## Table of longitudinal speed of sound and effective electron mass for crystals that contain magnesium

PBEsol calculations in VASP give the longitudinal speed of sound and effective electron mass shown below for 11 crystals that contain magnesium.

| crystal | longitudinal speed of sound (km/s) | electron mass (mₑ) |
|---|---|---|
| MgZn2CdSe4 (Pm) | 4.119 | 0.105 |
| K2Mg2SbP (Imma) | 4.135 | 0.166 |
| MgZn3Se4 (Cm) | 4.346 | 0.113 |
| Mg2TeS (P3m1) | 4.444 | 0.227 |
| Mg3CdTeS3 (P3m1) | 4.633 | 0.204 |
| MgZnCd2S4 (P3m1) | 4.705 | 0.159 |
| Mg4Te3S (Pm-3m) | 4.800 | 0.229 |
| Mg4TeS3 (Cm) | 5.115 | 0.249 |
| MgPbO3 (R3c) | 5.345 | 0.274 |
| Mg3SeS2 (Imm2) | 5.547 | 0.227 |
| Mg2RuH6 (Fm-3m) | 6.561 | 0.709 |

The effective electron mass spans from 0.105 mₑ for MgZn2CdSe4 to 0.709 mₑ for Mg2RuH6. A larger effective electron mass mostly goes with a higher longitudinal speed of sound. One case against the tendency is Mg2TeS versus MgZnCd2S4: effective electron mass 0.227 mₑ against 0.159 mₑ, but longitudinal speed of sound 4.444 km/s against 4.705 km/s, so the longitudinal speed of sound of Mg2TeS is lower.